The formation energy and volume per atom shown for these 15 crystals of space group Cmcm are calculated values, obtained with PET-OMAD-S in UPET. Mean atomic masses are fixed by the formula alone and are not outputs of the calculations.

| crystal | formation energy (eV/atom) | mean atomic mass (u) | volume per atom (Å³) |
|---|---|---|---|
| VB | -0.90 | 31 | 8.861 |
| K2AgAs | -0.37 | 65 | 28.915 |
| ZrSi | -1.03 | 60 | 17.284 |
| CaBi2 | -0.60 | 153 | 29.774 |
| Zr2Ag | -0.03 | 97 | 20.012 |
| Nb3N5 | -0.99 | 44 | 12.665 |
| K2LiSb | -0.48 | 52 | 34.397 |
| CaSi | -0.59 | 34 | 23.008 |
| AlAs | -0.23 | 51 | 17.915 |
| YScInN3 | -1.22 | 48 | 12.738 |
| Mg3VN3 | -0.90 | 24 | 11.754 |
| Li2Ga | -0.31 | 28 | 14.960 |
| Li2AuP | -0.58 | 60 | 16.074 |
| Hg2PbP2 | 0.08 | 134 | 23.293 |
| Li2RuSb2 | -0.17 | 72 | 20.795 |

No other crystal in the table reaches the volume per atom of K2LiSb, 34.397 Å³, and none falls below that of VB, 8.861 Å³. Sorting the table by volume per atom reveals a broad trend: crystals with a larger volume per atom mostly have a higher mean atomic mass too. One pair that goes against it is K2LiSb and Zr2Ag. Although K2LiSb has the larger volume per atom, 34.397 Å³ compared with 20.012 Å³, its mean atomic mass of 52 u is lower than the 97 u of Zr2Ag. CaSi and Li2AuP also go against the trend: CaSi has the larger volume per atom, 23.008 Å³ against 16.074 Å³, yet its mean atomic mass is lower than that of Li2AuP, 34 u against 60 u. With volumes per atom of 23.008 Å³ and 23.293 Å³, CaSi and Hg2PbP2 are almost level in volume per atom, but not in mean atomic mass, where they reach 34 u and 134 u. A mean volume per atom of 12.386 Å³ for the 3 crystals that contain nitrogen stands against 21.274 Å³ for all the others.